**Results for films that contain oxygen: electron affinity and ionisation energy**

For 14 films that contain oxygen, the electron affinity and ionisation energy were calculated with LDA using CP2K 2026.2, and the results are gathered in the following table. Structural relaxation had been performed earlier with HSE06, and the resulting crystal structures were used as they were.

| crystal | crystal structure | film | electron affinity (eV) | ionisation energy (eV) |
|---|---|---|---|---|
| ZnAlNO(100) | Pca2_1 | 5.5 Å | 3.579 | 5.676 |
| Bi2SO2(100) | Pnnm | 7.6 Å | 3.772 | 5.259 |
| MgVO3(010) | Cmcm | 5.1 Å | 3.854 | 4.343 |
| SnPb3O6(11-20) | R-3 | 5.9 Å | 4.101 | 5.520 |
| InBiO3(11-20) | R3c | 11.7 Å | 4.106 | 6.456 |
| Zn2GaNO2(100) | Cmc2_1 | 4.8 Å | 4.142 | 5.803 |
| Mg2ZnCdO4(11-20) | P3m1 | 5.0 Å | 4.211 | 5.737 |
| Bi2SeO6(110) | Ccce | 8.0 Å | 4.419 | 6.933 |
| LaBiO4(001) | C2/c | 6.2 Å | 4.985 | 5.787 |
| Pb3O4(100) | Pbam | 10.2 Å | 5.165 | 6.599 |
| ScVO4(001) | I4_1/a | 5.3 Å | 5.187 | 8.190 |
| Y2ZnNiO6(11-20) | R-3 | 10.9 Å | 5.990 | 6.479 |
| MgNiO3(0001) | R-3 | 13.5 Å | 6.013 | 6.904 |
| SnO2(110) | Pbcn | 7.3 Å | 6.378 | 7.636 |

Within this set, ScVO4(001) has the highest ionisation energy, at 8.190 eV, whereas MgVO3(010) has the lowest ionisation energy, at 4.343 eV. The ionisation energy and the electron affinity broadly move together in this set, so that crystals with a higher ionisation energy mostly show a larger electron affinity as well.

An exception can be seen in Bi2SeO6(110) compared with Y2ZnNiO6(11-20), since Bi2SeO6(110) has a higher ionisation energy (6.933 eV as opposed to 6.479 eV) but a smaller electron affinity (4.419 eV as opposed to 5.990 eV). Although the ionisation energy of ZnAlNO(100) (5.676 eV) is almost identical to that of LaBiO4(001) (5.787 eV), the two differ markedly in electron affinity, with 3.579 eV against 4.985 eV.